This table gives calculated values of the ionisation energy, band gap and surface energy for 15 films that contain scandium. The calculations were carried out with PBE in GPAW.

| crystal | crystal structure | film | ionisation energy (eV) | band gap (eV) | surface energy (J/m²) |
|---|---|---|---|---|---|
| ScInN2(11-20) | R-3m | 9.9 Å | 4.26 | 0.400 | 1.9 |
| Sc2O3(10-11) | R-3c | 4.4 Å | 5.01 | 3.046 | 1.3 |
| Cs2ScInF6(110) | Fm-3m | 6.7 Å | 5.75 | 4.221 | 0.1 |
| Sc2InN3(110) | I4/mmm | 4.6 Å | 4.01 | 0.920 | 0.9 |
| ScAuSn(110) | half-Heusler | 4.6 Å | 4.13 | 0.381 | 1.1 |
| ScAl2GaN4(010) | Cm | 8.1 Å | 4.98 | 2.195 | 1.7 |
| ScInO3(100) | C2/m | 11.5 Å | 6.62 | 2.396 | 1.0 |
| ScN(001) | rock salt | 4.5 Å | 3.35 | 0.516 | 1.2 |
| Rb2KScH6(110) | Fm-3m | 13.0 Å | 4.63 | 2.723 | 0.3 |
| Na3ScCl6(010) | P2_1/c | 14.4 Å | 7.11 | 3.397 | 0.2 |
| ScPO4(110) | I4_1/amd | 4.7 Å | 7.82 | 4.038 | 0.7 |
| Sc3AlIn2N6(100) | C2/m | 13.5 Å | 3.86 | 1.506 | 0.8 |
| Sc2AlN3(001) | Immm | 18.5 Å | 3.35 | 0.714 | 2.6 |
| ScAlN2(110) | P4/mmm | 8.7 Å | 3.67 | 1.419 | 1.0 |
| ScAlAs2(11-20) | R-3m | 7.6 Å | 4.28 | 0.152 | 0.8 |

A higher ionisation energy usually goes together with a larger band gap in this table. A case that does not fit is that of ScAlAs2(11-20) and ScAlN2(110). The ionisation energy is 4.28 eV for ScAlAs2(11-20) and 3.67 eV for ScAlN2(110), and the band gap is 0.152 eV and 1.419 eV, so the crystal with the higher ionisation energy here has the smaller band gap. If the table is divided into the 3 crystals that contain oxygen and the others, the mean ionisation energy of the two groups is 6.48 eV and 4.45 eV respectively.